## Calculated density of states near the Fermi level, formation energy and mean nearest-neighbour distance of crystals of space group P-6m2

Table entries give the density of states near the Fermi level, formation energy and mean nearest-neighbour distance for 12 crystals of space group P-6m2. These values come from PBE calculations carried out in VASP 6.6.1. The mean atomic mass is not a calculated result. It follows directly from the chemical formula.

| crystal | DOS within 0.2 eV of the Fermi level (states/eV per atom) | formation energy (eV/atom) | mean atomic mass (u) | mean nearest-neighbour distance (Å) |
|---|---|---|---|---|
| LiY6Sc | 1.83 | 0.095 | 73 | 3.436 |
| LiLa2ZnGa2 | 1.23 | -0.424 | 82 | 2.870 |
| NiRu5 | 1.00 | 0.043 | 94 | 2.612 |
| TaNbCo6 | 1.00 | -0.209 | 78 | 2.482 |
| Mn3Cr3Bi2 | 0.89 | 0.451 | 92 | 2.490 |
| Mo2AsP | 0.46 | -0.451 | 74 | 2.488 |
| AlCu6Rh | 0.38 | -0.084 | 64 | 2.601 |
| Ti4AlInC2 | 0.33 | -0.726 | 45 | 2.329 |
| Ni4Si3Ge3 | 0.30 | -0.275 | 54 | 2.381 |
| Na2NCl | 0.28 | -0.836 | 24 | 2.387 |
| Li6TeC | 0.10 | -0.131 | 23 | 2.242 |
| Sc2CO | 0.06 | -1.791 | 29 | 2.201 |

The mean nearest-neighbour distance ranges from 2.201 Å for Sc2CO to 3.436 Å for LiY6Sc. A higher density of states near the Fermi level usually goes together with a larger mean nearest-neighbour distance in this table. The tendency does not hold for TaNbCo6 and AlCu6Rh. Of the two, TaNbCo6 has the higher density of states near the Fermi level, at 1.00 states/eV per atom compared with 0.38 states/eV per atom. Its mean nearest-neighbour distance, however, is smaller: 2.482 Å compared with 2.601 Å.